The table lists minimum direct gap, mean nearest-neighbour distance and maximum zone-centre phonon frequency without LO shift for 16 crystals of two elements, all calculated with HSE06 in the unnamed plane-wave code.

\begin{tabular}{lrrrr}
\hline
crystal & structure & minimum direct gap (eV) & mean nearest-neighbour distance (Å) & max. phonon at Γ, no LO shift (cm⁻¹) \\
\hline
PbS & rock salt & 0.864 & 2.98 & 36 \\
Ca2C & antifluorite & 0.831 & 2.72 & 270 \\
CdSe & zinc blende & 1.478 & 2.66 & 162 \\
ZnTe & wurtzite & 2.190 & 2.66 & 176 \\
CdSe & wurtzite & 1.530 & 2.66 & 183 \\
ZnS & wurtzite & 3.350 & 2.35 & 334 \\
Mg2C & antifluorite & 2.337 & 2.34 & 418 \\
Cu2Se & Pn-3m & 2.837 & 2.27 & 318 \\
Cu2S & Pn-3m & 2.796 & 2.15 & 417 \\
GaN & rock salt & 4.224 & 2.10 & 257 \\
MgO & rock salt & 6.563 & 2.10 & 394 \\
Li2O & antifluorite & 7.193 & 1.98 & 542 \\
Al4C3 & R-3m & 2.900 & 1.96 & 890 \\
GaN & wurtzite & 3.205 & 1.95 & 708 \\
Cu2O & Pn-3m & 1.960 & 1.85 & 627 \\
SiO2 & P3\_221 & 8.012 & 1.61 & 1182 \\
\hline
\end{tabular}

The highest maximum zone-centre phonon frequency without LO shift in the table belongs to SiO2 (1182 cm⁻¹), the lowest maximum zone-centre phonon frequency without LO shift to PbS (36 cm⁻¹). Sorting by mean nearest-neighbour distance roughly reverses the order by maximum zone-centre phonon frequency without LO shift, with a larger mean nearest-neighbour distance usually meaning a lower maximum zone-centre phonon frequency without LO shift. An exception is Mg2C against GaN (rock salt). Its mean nearest-neighbour distance is larger (2.34 Å against 2.10 Å), yet its maximum zone-centre phonon frequency without LO shift is higher (418 cm⁻¹ against 257 cm⁻¹). A further pair goes against the trend as well. Compared with CdSe (zinc blende), Ca2C has the larger mean nearest-neighbour distance, 2.72 Å against 2.66 Å, but its maximum zone-centre phonon frequency without LO shift, at 270 cm⁻¹, is higher than the 162 cm⁻¹ of CdSe (zinc blende). Those that contain oxygen, 4 in number, average a maximum zone-centre phonon frequency without LO shift of 686 cm⁻¹. For the other crystals the mean is 347 cm⁻¹.